With PBEsol in Quantum ESPRESSO 7.5, the maximum gap near the Fermi level and maximum atomic spin moment were calculated for 8 barium-doped crystals. The table collects the results.

```
crystal     crystal structure                      defect  max. gap near the Fermi level (eV)  max. spin moment of an atom (μB)
LaMg2TaO6                 R-3  Ba-doped, cell of 40 atoms                               4.064                              0.08
Y2TaNbO8                   C2  Ba-doped, cell of 24 atoms                               3.641                              0.15
NaLaScNbO6               C2/m  Ba-doped, cell of 40 atoms                               3.087                              0.16
LiTaO3                    R3c  Ba-doped, cell of 40 atoms                               2.542                              0.49
LiLa4AuO8                Cmmm  Ba-doped, cell of 28 atoms                               1.695                              0.06
CsRbNiF6                F-43m  Ba-doped, cell of 36 atoms                               1.487                              0.18
YScInN3                  Imm2  Ba-doped, cell of 30 atoms                               1.156                              0.12
YScIn2N4                  R3m  Ba-doped, cell of 32 atoms                               0.789                              0.11
```

Of all entries, Ba-doped LiTaO3 has the largest maximum atomic spin moment (0.49 μB) and Ba-doped LiLa4AuO8 the smallest (0.06 μB). As far as this table goes, maximum atomic spin moment does not follow maximum gap near the Fermi level in any clear way.